# Crystals that contain caesium: band gaps

Calculations with r2SCAN+D3(BJ) in VASP provided the band gaps for the 12 crystals that contain caesium in the following table. Before these calculations, all structures had been relaxed with r2SCAN. From the formula alone follows the mean atomic mass, so this column is not a calculated result.

```
crystal                     band gap (eV)  mean atomic mass (u)
Cs2CdPbBr6 (P4/mmm)                 1.158                   106
Cs2SnPbBr6 (I4/mmm)                 1.315                   107
Cs2Pb2Br3Cl3 (Fmmm)                 2.110                   103
Cs2Pb2BrCl5 (I4/mmm)                2.296                    94
CsPbCl3 (cubic perovskite)          2.460                    89
Cs2InAgF6 (Fm-3m)                   2.628                    60
CsKGe2Br6 (Pm)                      3.465                    80
CsRbGe2Br6 (Pm)                     3.545                    84
Cs3SrPb2Cl9 (P-3m1)                 3.827                    81
Cs3Sr2PbCl9 (P-3m1)                 4.984                    73
CsKF2 (P4/mmm)                      5.719                    53
CsSrCl3 (cubic perovskite)          5.749                    65
```

Of all entries, CsSrCl3 has the largest band gap (5.749 eV) and Cs2CdPbBr6 the smallest (1.158 eV). In general, a larger band gap goes with a lower mean atomic mass in this table, though not in every case. One case against the tendency: Cs3SrPb2Cl9, with a larger band gap than Cs2InAgF6 (3.827 eV against 2.628 eV), has a mean atomic mass of 81 u, which is higher than the 60 u of Cs2InAgF6. Split by whether they contain strontium, the crystals give mean values of band gap of 4.853 eV for the 3 that do and 2.744 eV for those that do not.